### Calculated ionisation energy, minimum direct gap and electron affinity of films that contain fluorine

For 7 films that contain fluorine, the ionisation energy, minimum direct gap and electron affinity were calculated with LDA in VASP. The values are given below. The crystal structures had been relaxed beforehand with r2SCAN.

| crystal | crystal structure | film | ionisation energy (eV) | minimum direct gap (eV) | electron affinity (eV) |
|---|---|---|---|---|---|
| Li2VO2F(110) | C2/m | 7.9 Å | 3.5 | 0.451 | 3.060 |
| PbF2(010) | Pnma | 9.6 Å | 6.4 | 4.206 | 2.236 |
| YOF(100) | P4/nmm | 3.8 Å | 6.0 | 4.571 | 1.832 |
| CaZnF4(001) | I4_1/a | 11.0 Å | 8.6 | 4.891 | 3.761 |
| Cs3AlF6(110) | Fm-3m | 13.0 Å | 6.7 | 4.990 | 1.741 |
| SrF2(110) | fluorite | 16.3 Å | 6.8 | 5.631 | 1.153 |
| BeF2(0001) | P3_121 | 5.2 Å | 9.9 | 7.234 | 2.718 |

Crystals with a larger minimum direct gap mostly have a higher ionisation energy as well. YOF(100) and PbF2(010) run against this. YOF(100) has the larger minimum direct gap (4.571 eV against 4.206 eV), but its ionisation energy, 6.0 eV, is lower than the 6.4 eV of PbF2(010).